Listed are 13 crystals of space group P3m1 together with their band gap and lattice parameter a. The numbers come from calculations with HISS+SOC, run in the unnamed code.

| crystal | band gap (eV) | a (Å) |
|---|---|---|
| AlIn3Sb4 | 0.86 | 4.5197 |
| Al3Ga2InSb6 | 0.65 | 4.3612 |
| AlIn3As4 | 1.14 | 4.2050 |
| AlIn3P4 | 2.36 | 4.0640 |
| Al3Ga2InAs6 | 1.45 | 4.0325 |
| Al3Ga2InP6 | 2.19 | 3.8885 |
| Al3Ga2InN6 | 3.49 | 3.1778 |
| NbGaN2 | 0.00 | 3.1598 |
| NbAlN2 | 0.00 | 3.1173 |
| NbVN2 | 0.00 | 3.0534 |
| TaWN2 | 0.00 | 3.0368 |
| AlWN2 | 0.00 | 2.9571 |
| WMoN2 | 0.00 | 2.9210 |

As a rough rule in this set, the larger the lattice parameter a, the larger the band gap, with some pairs breaking the pattern. There are exceptions, AlIn3Sb4 among them. Its lattice parameter a (4.5197 Å) is larger than that of Al3Ga2InN6 (3.1778 Å), while its band gap (0.86 eV) is smaller than that of Al3Ga2InN6 (3.49 eV). The lattice parameter a barely separates Al3Ga2InN6 from NbGaN2, 3.1778 Å against 3.1598 Å, while the band gap does: 3.49 eV for Al3Ga2InN6 and 0.00 eV for NbGaN2. Keep in mind that such calculations say nothing about whether each of these crystals can actually be made. Some are known only from calculations.